A computational survey of Fermi velocity and lattice parameter a in crystals of space group Imm2 that contain carbon

I calculated the Fermi velocity and lattice parameter a of 7 crystals of space group Imm2 that contain carbon with PBE in GPAW 26.7.0 and list the results in the table below.

<table>
<tr><th>crystal</th><th>mean Fermi velocity (×10⁵ m/s)</th><th>a (Å)</th></tr>
<tr><td>Nb2CN</td><td>3.3</td><td>3.002</td></tr>
<tr><td>Ti2CN</td><td>2.6</td><td>2.967</td></tr>
<tr><td>Nb2TeC</td><td>3.1</td><td>3.209</td></tr>
<tr><td>NbWC2</td><td>3.3</td><td>2.969</td></tr>
<tr><td>WMoC2</td><td>5.3</td><td>2.917</td></tr>
<tr><td>TaWC2</td><td>3.2</td><td>2.973</td></tr>
<tr><td>Ta2CN</td><td>3.4</td><td>3.004</td></tr>
</table>

No consistent trend links the Fermi velocity to the lattice parameter a among these crystals.